## Band gap and formation energy of crystals of space group Pm-3m that contain sulfur

For 7 crystals of space group Pm-3m that contain sulfur, we calculated the band gap and formation energy with PBEsol, using Quantum ESPRESSO. The results are collected in the table below.

| crystal | band gap (eV) | formation energy (eV/atom) |
|---|---|---|
| Ca4SO3 | 2.76 | −2.61 |
| Ba4SO3 | 1.82 | −2.29 |
| Hg3PbS4 | 0.00 | −0.18 |
| Mg3PbS4 | 0.00 | −1.12 |
| HgPb3S4 | 0.00 | −0.41 |
| Sr4SO3 | 2.60 | −2.46 |
| BaCa3S4 | 1.88 | −2.09 |

At the top of the range in formation energy sits Hg3PbS4 with −0.18 eV/atom, and at the bottom Ca4SO3 with −2.61 eV/atom. In most cases, the crystal with the larger band gap has the lower formation energy. An example that does not fit is BaCa3S4, whose band gap (1.88 eV) is larger than that of Ba4SO3 (1.82 eV), although its formation energy (−2.09 eV/atom) is higher than that of Ba4SO3 (−2.29 eV/atom). For Ca4SO3 −2.61 eV/atom, Sr4SO3 −2.46 eV/atom, Ba4SO3 −2.29 eV/atom, where one element moves down a group, the formation energy rises at every step.